Minimum optical phonon frequency, density of states near the Fermi level and density of crystals of two elements

For 7 crystals of two elements I calculated the minimum optical phonon frequency, density of states near the Fermi level and density with HSE12s, using the unnamed plane-wave code, and collected the results below.

| crystal | min. optical phonon at Γ (cm⁻¹) | DOS within 0.2 eV of the Fermi level (states/eV per atom) | density (g/cm³) |
|---|---|---|---|
| RuO2 (rutile) | 208.24 | 0.13 | 7.30 |
| MoP2 (Cmc2_1) | 227.16 | 0.12 | 6.10 |
| WSi2 (I4/mmm) | 266.50 | 0.05 | 10.00 |
| FeNi3 (Cu3Au type) | 211.05 | 0.14 | 8.35 |
| NiGe (Pnma) | 106.70 | 0.18 | 8.35 |
| RuS2 (rutile) | -38.49 | 0.30 | 5.43 |
| RuSe2 (rutile) | -56.06 | 0.40 | 7.27 |

- As a rule, though with exceptions, the minimum optical phonon frequency is lower where the density of states near the Fermi level is higher.
- Compare FeNi3 and RuO2: FeNi3 has a density of states near the Fermi level of 0.14 states/eV per atom and RuO2 one of 0.13 states/eV per atom, so FeNi3 has the higher density of states near the Fermi level. Its minimum optical phonon frequency is higher, though: 211.05 cm⁻¹ for FeNi3, 208.24 cm⁻¹ for RuO2.
- Mean density of states near the Fermi level: 0.28 states/eV per atom for the 3 crystals that contain ruthenium, 0.12 states/eV per atom for all others.

Heads-up on the table: negative phonon frequencies here mean imaginary ones. A structure that has them is not stable in this form.